The table below lists the maximum zone-centre phonon frequency without LO shift, mean nearest-neighbour distance and minimum optical phonon frequency of 10 crystals of three elements, all calculated with PET-OMat-S in UPET.

```
crystal,structure,"max. phonon at Γ, no LO shift (cm⁻¹)",mean nearest-neighbour distance (Å),min. optical phonon at Γ (cm⁻¹)
Nb3Al7Ni2,Fmmm,369,2.674,-102
VNi2Pb,Heusler,169,2.663,106
CrCd2O4,I4/mmm,649,2.008,-76
CoNi2Cu3,Cm,267,2.424,104
Al2CoNi,Pm,482,2.443,81
MoSi3C4,P3m1,840,1.909,101
LiNbO3,cubic perovskite,531,2.159,-242
TaSbO5,Pmc2_1,957,1.952,23
AgPtMo2,Pmm2,222,2.745,64
HfTiGe,P4/nmm,246,2.654,93
```

Crystals with a larger mean nearest-neighbour distance mostly have a lower maximum zone-centre phonon frequency without LO shift, although the trend is not strict. Nb3Al7Ni2 and HfTiGe break the pattern: Nb3Al7Ni2 has the larger mean nearest-neighbour distance of the two (2.674 Å versus 2.654 Å), and still its maximum zone-centre phonon frequency without LO shift (369 cm⁻¹) is higher than that of HfTiGe (246 cm⁻¹). AgPtMo2 shows the largest mean nearest-neighbour distance in this set, 2.745 Å, and MoSi3C4 the smallest, 1.909 Å.

In the phonon table, frequencies are listed with a negative sign when they are imaginary, and any such entry means the structure is not stable in the form given here.